## The lattice parameter a, maximum zone-centre phonon frequency without LO shift and density of crystals of space group P-4m2 as calculated

Here we gather the calculated lattice parameter a, maximum zone-centre phonon frequency without LO shift and density of 16 crystals of space group P-4m2. Every value was obtained with RPBE using SIESTA.

```
crystal  a (Å)  max. phonon at Γ, no LO shift (cm⁻¹)  density (g/cm³)
In2SbAs  4.613                                 185.2            5.101
Ge2SnPb  4.555                                 196.1            5.840
GaAlSb2  4.463                                 313.4            4.511
ZrGe2Sn  4.458                                 216.7            4.695
Hg4TeS3  4.371                                 264.2            7.286
NbGe2Sn  4.367                                 251.3            5.023
Al2SbAs  4.266                                 349.9            3.789
AlInP2   4.080                                 397.5            3.507
AlSbP2   4.073                                 372.9            3.339
Al2AsP   4.009                                 403.1            2.914
Al2PN    3.522                                 505.1            2.675
HfSiC2   3.343                                 732.9            7.065
TaSiC2   3.254                                 706.1            7.587
NbSiC2   3.241                                 679.7            4.709
MoSiC2   3.165                                 699.5            5.067
B2PN     2.921                                 912.0            3.099
```

B2PN stands out with a maximum zone-centre phonon frequency without LO shift of 912.0 cm⁻¹, the highest in the table, while the maximum zone-centre phonon frequency without LO shift of In2SbAs, at 185.2 cm⁻¹, is the lowest. On the whole, the maximum zone-centre phonon frequency without LO shift and the lattice parameter a move in opposite directions: where the maximum zone-centre phonon frequency without LO shift is higher, the lattice parameter a is mostly smaller, with some exceptions.

A counterexample is provided by GaAlSb2, whose maximum zone-centre phonon frequency without LO shift of 313.4 cm⁻¹ is higher than the 251.3 cm⁻¹ of NbGe2Sn, while its lattice parameter a (4.463 Å) is nevertheless larger than the 4.367 Å of NbGe2Sn. A further exception is HfSiC2: its maximum zone-centre phonon frequency without LO shift of 732.9 cm⁻¹ is higher than the 679.7 cm⁻¹ of NbSiC2, yet its lattice parameter a, 3.343 Å, is larger than that of NbSiC2, 3.241 Å. The 4 crystals that contain silicon have a mean maximum zone-centre phonon frequency without LO shift of 704.5 cm⁻¹, compared with 363.9 cm⁻¹ for the remaining ones.